The table below lists the lattice parameter a and formation energy of 10 crystals of space group Pmn2_1 that contain antimony, all calculated with PBE in the unnamed plane-wave code.

```
crystal,a (Å),formation energy (eV/atom)
WBiSb,3.350,0.5714
FeAgSnSb,3.272,0.2092
CoAgSnSb,3.260,0.1308
InCoAgSb,3.150,0.1067
GaCoAgSb,3.805,0.0689
MgCoAgSb,4.467,0.0393
AlCoAgSb,3.881,0.0304
NiAgSnSb,3.326,0.0097
AgPtSnSb,3.537,-0.1556
OsSbP,3.101,-0.2191
```

- In this set of crystals, knowing the lattice parameter a tells us little about the formation energy. The two show no clear connection.
- Along the series AlCoAgSb 3.881 Å, GaCoAgSb 3.805 Å, InCoAgSb 3.150 Å, in which a single element moves down its group, the lattice parameter a goes down with every step.
- Of all the crystals in the table, MgCoAgSb has the largest lattice parameter a, 4.467 Å, and OsSbP the smallest, 3.101 Å.